Computed volume per atom and density for crystals of three elements

The following 8 crystals of three elements are shown with volume per atom and density. The calculations used r2SCAN+D3(BJ) and were run in VASP. The mean atomic mass is not a calculated result. It follows from the formula.

| crystal | structure | volume per atom (Å³) | density (g/cm³) | mean atomic mass (u) |
|---|---|---|---|---|
| HfMoC2 | P4/mmm | 11.2 | 11.08 | 75 |
| Ge2Sb2Te5 | P-3m1 | 29.8 | 6.36 | 114 |
| BaTiO3 | R3m | 13.0 | 5.98 | 47 |
| MnAl2O4 | spinel | 9.7 | 4.22 | 25 |
| KMgF3 | cubic perovskite | 12.3 | 3.24 | 24 |
| Si8HC8 | Pm | 9.7 | 3.23 | 19 |
| H11NO4 | P1 | 8.9 | 1.03 | 6 |
| H13O6F | P1 | 10.7 | 0.99 | 6 |

The volume per atom ranges from 8.9 Å³ for H11NO4 to 29.8 Å³ for Ge2Sb2Te5. The volume per atom and the mean atomic mass tend to go together. A larger volume per atom usually comes with a higher mean atomic mass. An exception is H13O6F. It has a larger volume per atom than MnAl2O4 (10.7 Å³ and 9.7 Å³), yet a lower mean atomic mass (6 u and 25 u).